We consider 8 crystals of space group I4/mmm that contain tin. Their volume per atom, minimum optical phonon frequency and maximum zone-centre phonon frequency without LO shift, given in the table, are results of r2SCAN calculations carried out in VASP.

| crystal | volume per atom (Å³) | min. optical phonon at Γ (cm⁻¹) | max. phonon at Γ, no LO shift (cm⁻¹) |
|---|---|---|---|
| Au2Sn | 20.130 | 55 | 139 |
| In3Sn | 26.660 | 35 | 103 |
| Sn3Te2Se | 30.702 | -76 | 102 |
| InNiSn | 19.422 | 68 | 188 |
| Au3Sn | 19.082 | 63 | 117 |
| V2Sn | 15.706 | 183 | 265 |
| NiAuSn | 17.296 | 63 | 199 |
| Ag3Sn | 18.900 | 81 | 139 |

The volume per atom ranges from 15.706 Å³ for V2Sn to 30.702 Å³ for Sn3Te2Se. The minimum optical phonon frequency and the volume per atom tend to move in opposite directions: where the minimum optical phonon frequency is higher, the volume per atom is mostly smaller. The tendency does not hold in every case. Compare InNiSn and NiAuSn: the former has the higher minimum optical phonon frequency (68 cm⁻¹ against 63 cm⁻¹), but its volume per atom is larger (19.422 Å³ against 17.296 Å³). Observe that some frequencies in the table carry a negative sign. By convention these represent imaginary frequencies, and they show that the structure is not stable in this form.